The product of resistivity and mean free path, c-axis Drude plasma energy and linear thermal expansion coefficient at 300 K tabulated here were calculated for 14 crystals that contain copper. The calculations used PBEsol and were run in VASP.

```json
[
  {"crystal": "KCu2Se2", "structure": "I4/mmm", "resistivity × mean free path (×10⁻¹⁶ Ω m²)": 24.12, "c-axis Drude plasma energy (eV)": 1.29, "linear thermal expansion at 300 K (×10⁻⁶/K)": 24.62},
  {"crystal": "TlCu2S2", "structure": "I4/mmm", "resistivity × mean free path (×10⁻¹⁶ Ω m²)": 19.85, "c-axis Drude plasma energy (eV)": 2.12, "linear thermal expansion at 300 K (×10⁻⁶/K)": 27.75},
  {"crystal": "Cu3Pt2", "structure": "P-3m1", "resistivity × mean free path (×10⁻¹⁶ Ω m²)": 16.64, "c-axis Drude plasma energy (eV)": 5.18, "linear thermal expansion at 300 K (×10⁻⁶/K)": 8.21},
  {"crystal": "Al3Cu2", "structure": "P-3m1", "resistivity × mean free path (×10⁻¹⁶ Ω m²)": 13.09, "c-axis Drude plasma energy (eV)": 5.72, "linear thermal expansion at 300 K (×10⁻⁶/K)": 14.70},
  {"crystal": "LaCu2", "structure": "P6/mmm", "resistivity × mean free path (×10⁻¹⁶ Ω m²)": 10.99, "c-axis Drude plasma energy (eV)": 4.30, "linear thermal expansion at 300 K (×10⁻⁶/K)": 10.70},
  {"crystal": "TiCu", "structure": "P4/nmm", "resistivity × mean free path (×10⁻¹⁶ Ω m²)": 10.56, "c-axis Drude plasma energy (eV)": 4.00, "linear thermal expansion at 300 K (×10⁻⁶/K)": 10.08},
  {"crystal": "LaCu5", "structure": "P6/mmm", "resistivity × mean free path (×10⁻¹⁶ Ω m²)": 10.43, "c-axis Drude plasma energy (eV)": 6.46, "linear thermal expansion at 300 K (×10⁻⁶/K)": 14.10},
  {"crystal": "Al2CuAg", "structure": "P-6m2", "resistivity × mean free path (×10⁻¹⁶ Ω m²)": 10.03, "c-axis Drude plasma energy (eV)": 6.71, "linear thermal expansion at 300 K (×10⁻⁶/K)": 18.07},
  {"crystal": "AlNiCu", "structure": "P3m1", "resistivity × mean free path (×10⁻¹⁶ Ω m²)": 8.69, "c-axis Drude plasma energy (eV)": 6.87, "linear thermal expansion at 300 K (×10⁻⁶/K)": 14.62},
  {"crystal": "NiCu", "structure": "R-3m", "resistivity × mean free path (×10⁻¹⁶ Ω m²)": 6.84, "c-axis Drude plasma energy (eV)": 4.62, "linear thermal expansion at 300 K (×10⁻⁶/K)": 11.74},
  {"crystal": "NiCu", "structure": "P4/mmm", "resistivity × mean free path (×10⁻¹⁶ Ω m²)": 6.64, "c-axis Drude plasma energy (eV)": 5.27, "linear thermal expansion at 300 K (×10⁻⁶/K)": 12.09},
  {"crystal": "CuPt", "structure": "P4/mmm", "resistivity × mean free path (×10⁻¹⁶ Ω m²)": 6.59, "c-axis Drude plasma energy (eV)": 6.29, "linear thermal expansion at 300 K (×10⁻⁶/K)": 10.21},
  {"crystal": "Al3Cu", "structure": "I4/mmm", "resistivity × mean free path (×10⁻¹⁶ Ω m²)": 6.16, "c-axis Drude plasma energy (eV)": 10.13, "linear thermal expansion at 300 K (×10⁻⁶/K)": 20.40},
  {"crystal": "CuRu", "structure": "WC type", "resistivity × mean free path (×10⁻¹⁶ Ω m²)": 4.60, "c-axis Drude plasma energy (eV)": 5.87, "linear thermal expansion at 300 K (×10⁻⁶/K)": 10.31}
]
```

In this table the linear thermal expansion coefficient at 300 K and the product of resistivity and mean free path vary without any obvious connection to one another. In terms of linear thermal expansion coefficient at 300 K, TlCu2S2 (27.75 ×10⁻⁶/K) and Cu3Pt2 (8.21 ×10⁻⁶/K) mark the two ends of the range.